## Change in volume per atom, maximum gap near the Fermi level and distance to the site's neighbours of point defects in crystals that contain tin: calculated values

Listed below are 15 point defects in crystals that contain tin together with their change in volume per atom, maximum gap near the Fermi level and distance to the site's neighbours. These quantities were computed with r2SCAN, and the calculations were run in VASP.

```
crystal     crystal structure                      defect  change in volume (%)  max. gap near the Fermi level (eV)  mean distance to neighbours (Å)
Si2GeSn                  Pmm2  Sb-doped, cell of 24 atoms                   2.5                                0.23                            2.803
Cu2ZnSnS4               I-42m  Mn-doped, cell of 32 atoms                   2.2                                0.27                            2.397
Cu2ZnSnSe4              I-42m  Cl-doped, cell of 32 atoms                   0.7                                0.29                            2.618
Si6SnC7                   R3m                    16.7% Ga                   2.5                                0.72                            2.017
MgSnAs2                 I-42d  Al-doped, cell of 32 atoms                  -0.2                                0.76                            2.489
SnO2                   rutile                    6.25% Ge                   8.2                                0.77                            2.432
SnC                    P6_3mc                     6.25% B                   0.9                                0.82                            2.211
BaAg2SnS4                I222  Bi-doped, cell of 32 atoms                   0.4                                0.85                            2.665
Si4SnC5                  P3m1  In-doped, cell of 40 atoms                  -0.2                                1.11                            2.132
Si3Sn3N8                  P-6   C-doped, cell of 28 atoms                   1.7                                1.48                            1.835
SiGeSn2O8                Cmmm  Sb-doped, cell of 48 atoms                   2.5                                1.76                            2.041
GeSnO4                P-42_1m  In-doped, cell of 24 atoms                   1.4                                1.90                            2.119
SnSiO4                   Cmmm                     12.5% N                   1.8                                1.90                            2.064
ZnSnO3                    R3c  Ge-doped, cell of 40 atoms                  -1.9                                1.96                            1.944
HfSnO4                   Cmmm  Si-doped, cell of 24 atoms                  -4.8                                3.11                            1.854
```

Crystals with a larger maximum gap near the Fermi level generally have a smaller distance to the site's neighbours, although the relation is not strict. Bi-doped BaAg2SnS4 and Mn-doped Cu2ZnSnS4 do not follow the tendency. The maximum gap near the Fermi level is 0.85 eV for Bi-doped BaAg2SnS4 and 0.27 eV for Mn-doped Cu2ZnSnS4, so larger for Bi-doped BaAg2SnS4, while the distance to the site's neighbours of Bi-doped BaAg2SnS4 (2.665 Å) is larger than that of Mn-doped Cu2ZnSnS4 (2.397 Å).